# Maximum atomic spin moment, mean nearest-neighbour distance and band gap of sheets that contain germanium

For 6 sheets that contain germanium, the maximum atomic spin moment, mean nearest-neighbour distance and band gap were calculated with rev-vdW-DF2 using VASP. The values are given below.

| crystal | form | max. spin moment of an atom (μB) | mean nearest-neighbour distance (Å) | band gap (eV) |
|---|---|---|---|---|
| MnGeP2Se6 | single layer | 4.17 | 2.335 | 0.7 |
| MnGeCl6 | single layer | 4.37 | 2.353 | 0.8 |
| MnGe2Se4 | single layer | 2.92 | 2.532 | 0.0 |
| MnGe2S4 | single layer | 2.71 | 2.387 | 0.0 |
| MnGe2Te4 | 2 layers | 3.24 | 2.753 | 0.0 |
| CrGeTe3 | single layer | 3.01 | 2.607 | 0.3 |

The smallest maximum atomic spin moment is obtained for MnGe2S4 (2.71 μB) and the largest maximum atomic spin moment for MnGeCl6 (4.37 μB). Where a crystal has a larger maximum atomic spin moment than another, its band gap is in most cases larger as well. A counterexample is given by MnGe2Te4 and CrGeTe3. Although MnGe2Te4 has the larger maximum atomic spin moment (3.24 μB against 3.01 μB), a smaller band gap is obtained for it (0.0 eV against 0.3 eV).